The table gives energy above the bulk, mean nearest-neighbour distance and band gap for 12 single layers that contain iodine, calculated with PBE+D3(BJ) in GPAW 26.7.0.

<table>
<tr><th>crystal</th><th>energy above the bulk (J/m²)</th><th>mean nearest-neighbour distance (Å)</th><th>band gap (eV)</th></tr>
<tr><td>AlCuAsI</td><td>0.602</td><td>2.49</td><td>0.00</td></tr>
<tr><td>Al2GePbI2</td><td>0.315</td><td>2.83</td><td>0.00</td></tr>
<tr><td>Hf2As2IBr</td><td>0.328</td><td>2.71</td><td>0.00</td></tr>
<tr><td>NiICl</td><td>0.298</td><td>2.54</td><td>0.19</td></tr>
<tr><td>PtPI</td><td>0.708</td><td>2.56</td><td>0.62</td></tr>
<tr><td>TiPI</td><td>0.554</td><td>2.57</td><td>0.84</td></tr>
<tr><td>Zn2PI</td><td>0.324</td><td>2.41</td><td>1.18</td></tr>
<tr><td>Be2PI</td><td>0.398</td><td>2.18</td><td>1.57</td></tr>
<tr><td>HgI2</td><td>0.230</td><td>2.85</td><td>1.92</td></tr>
<tr><td>SbI3</td><td>0.214</td><td>3.04</td><td>2.19</td></tr>
<tr><td>AsI3</td><td>0.209</td><td>2.87</td><td>2.23</td></tr>
<tr><td>BiI3</td><td>0.207</td><td>3.10</td><td>2.56</td></tr>
</table>

Hf2As2IBr and Zn2PI have nearly the same energy above the bulk, 0.328 J/m² and 0.324 J/m², but clearly different band gaps, 0.00 eV and 1.18 eV. Crystals with a higher energy above the bulk mostly have a smaller band gap. TiPI and Al2GePbI2 go against this tendency. The energy above the bulk of TiPI is 0.554 J/m² and that of Al2GePbI2 is 0.315 J/m², but the band gap of TiPI, 0.84 eV, is larger than that of Al2GePbI2, 0.00 eV.